Formation energy, elastic constant C11 and transverse speed of sound of crystals of two elements

The table below lists formation energy, elastic constant C11 and transverse speed of sound for 17 crystals of two elements, calculated with PET-OMat-S in UPET 0.3.1.

| crystal | structure | formation energy (eV/atom) | C11 (GPa) | transverse speed of sound (km/s) |
|---|---|---|---|---|
| TaB2 | P6/mmm | −0.64 | 594 | 4.06 |
| NdB6 | Pm-3m | −0.47 | 437 | 4.55 |
| YB6 | Pm-3m | −0.40 | 433 | 4.24 |
| BaB6 | Pm-3m | −0.40 | 365 | 5.42 |
| PtAs2 | Pa-3 | −0.52 | 276 | 2.75 |
| CoSi2 | fluorite | −0.44 | 254 | 4.01 |
| Ni7Sb | Fm-3m | −0.03 | 233 | 2.66 |
| MnGa2 | P4/mmm | −0.19 | 226 | 3.20 |
| Nb2Ge | CdI2 type | 0.00 | 216 | 1.96 |
| FePd3 | Cu3Au type | −0.11 | 197 | 2.49 |
| Al2S3 | R-3c | −1.02 | 173 | 4.24 |
| LuBi | rock salt | −0.69 | 118 | 1.57 |
| Mg3Sb2 | P-3m1 | −0.35 | 68 | 1.91 |
| YTl3 | Cu3Au type | −0.27 | 62 | 1.25 |
| Mg2Pb | antifluorite | −0.04 | 57 | 2.00 |
| CsBi2 | cubic Laves | −0.29 | 51 | 1.33 |
| Ga12Mo | Im-3 | −0.03 | 30 | 1.16 |

The table shows a tendency for elastic constant C11 to be higher where transverse speed of sound is higher. Al2S3 and PtAs2 run against this tendency. Al2S3 has the higher transverse speed of sound, 4.24 km/s against 2.75 km/s, yet its elastic constant C11 is lower: 173 GPa against 276 GPa. Another exception: BaB6 has a higher transverse speed of sound than TaB2 (5.42 km/s versus 4.06 km/s), while its elastic constant C11 is lower (365 GPa versus 594 GPa). The 4 entries that contain boron have an average transverse speed of sound of 4.57 km/s, compared with 2.35 km/s for all other entries. BaB6 has the highest transverse speed of sound, 5.42 km/s, and Ga12Mo the lowest, 1.16 km/s.